## Table of density of states near the Fermi level and work function for single layers

Calculated values of density of states near the Fermi level and work function are tabulated for 8 single layers. The method is r2SCAN and the program GPAW 26.7.0. The crystal structures had previously been relaxed with PBEsol.

| crystal | DOS within 0.2 eV of the Fermi level (states/eV per atom) | work function (eV) |
|---|---|---|
| VMoS4 | 0.48 | 6.1 |
| CuBi2S4 | 0.52 | 5.9 |
| CrAsSe4 | 0.27 | 5.8 |
| VMoSe4 | 0.58 | 5.5 |
| TaWTe4 | 0.57 | 5.0 |
| VMoTe4 | 0.56 | 5.0 |
| ZrTe2 | 0.29 | 4.9 |
| ZrPbPBr | 0.35 | 4.3 |

The extremes of density of states near the Fermi level are VMoSe4 with 0.58 states/eV per atom and CrAsSe4 with 0.27 states/eV per atom. No clear link between the density of states near the Fermi level and the work function can be seen here. Averaged over the 3 crystals that contain molybdenum, the density of states near the Fermi level is 0.54 states/eV per atom, against 0.40 states/eV per atom for the rest.